Calculated volume per atom and maximum atomic spin moment for crystals that contain silver

This table gives calculated volume per atom and maximum atomic spin moment of 10 crystals that contain silver. The calculations were done with PBE in VASP.

```json
[
  {"crystal": "Ni3Ag2Au (P-3m1)", "volume per atom (Å³)": 14.26, "max. spin moment of an atom (μB)": 0.20},
  {"crystal": "CuAgPtIr (P3m1)", "volume per atom (Å³)": 15.02, "max. spin moment of an atom (μB)": 0.30},
  {"crystal": "Ag3Ir (Pnnm)", "volume per atom (Å³)": 16.75, "max. spin moment of an atom (μB)": 0.52},
  {"crystal": "V2AgSbO6 (R3)", "volume per atom (Å³)": 13.23, "max. spin moment of an atom (μB)": 1.26},
  {"crystal": "CoAg2Sn (Pmm2)", "volume per atom (Å³)": 17.49, "max. spin moment of an atom (μB)": 1.51},
  {"crystal": "Co8Ag3Ir3 (P3m1)", "volume per atom (Å³)": 13.39, "max. spin moment of an atom (μB)": 1.79},
  {"crystal": "CoAg (P4/mmm)", "volume per atom (Å³)": 14.51, "max. spin moment of an atom (μB)": 1.85},
  {"crystal": "CoCuAgPt (Pmmm)", "volume per atom (Å³)": 14.30, "max. spin moment of an atom (μB)": 1.93},
  {"crystal": "Fe5AgAu4 (Imma)", "volume per atom (Å³)": 15.12, "max. spin moment of an atom (μB)": 2.94},
  {"crystal": "FeAgO2 (Cmcm)", "volume per atom (Å³)": 12.62, "max. spin moment of an atom (μB)": 3.71}
]
```

No consistent trend connects the volumes per atom to the maximum atomic spin moments in this set. CoAg2Sn and FeAgO2 mark the two ends of the range in volume per atom, with 17.49 Å³ and 12.62 Å³.

Not every crystal here is known to exist outside calculations, and this kind of calculation does not show which ones can be made.